Minimum direct gap, volume per atom and effective electron mass for a set of crystals of space group Cm

I run r2SCAN calculations in GPAW for 10 crystals of space group Cm, and the table shows the resulting minimum direct gap, volume per atom and effective electron mass.

| crystal | minimum direct gap (eV) | volume per atom (Å³) | electron mass (mₑ) |
|---|---|---|---|
| Al2SiGeO7 | 4.43 | 10.50 | 0.5 |
| In2SiGeO7 | 3.19 | 12.50 | 0.3 |
| Ta2O5 | 3.66 | 12.79 | 2.3 |
| Zn2CdHgS4 | 1.32 | 22.45 | 0.1 |
| Be5HgTe6 | 2.28 | 24.44 | 0.4 |
| TiSn3Se4S4 | 0.46 | 24.67 | 0.5 |
| AlGaIn2As4 | 0.71 | 25.47 | 0.1 |
| In5AsP4 | 0.81 | 26.17 | 0.1 |
| Ge5Te4S | 0.79 | 26.42 | 0.2 |
| ZnPb3Se2S2 | 1.66 | 31.64 | 0.4 |

Of all the crystals here, Al2SiGeO7 comes out with the largest minimum direct gap (4.43 eV), while TiSn3Se4S4 has the smallest (0.46 eV). I see a tendency for the volume per atom to be smaller in crystals whose minimum direct gap is larger. Compare ZnPb3Se2S2 with TiSn3Se4S4. The minimum direct gap is 1.66 eV for ZnPb3Se2S2 and 0.46 eV for TiSn3Se4S4. The volume per atom is 31.64 Å³ and 24.67 Å³. So ZnPb3Se2S2 has the larger minimum direct gap and yet the larger volume per atom. Of the crystals in the table, 3 contain oxygen. Their mean minimum direct gap is 3.76 eV, against 1.15 eV for the others.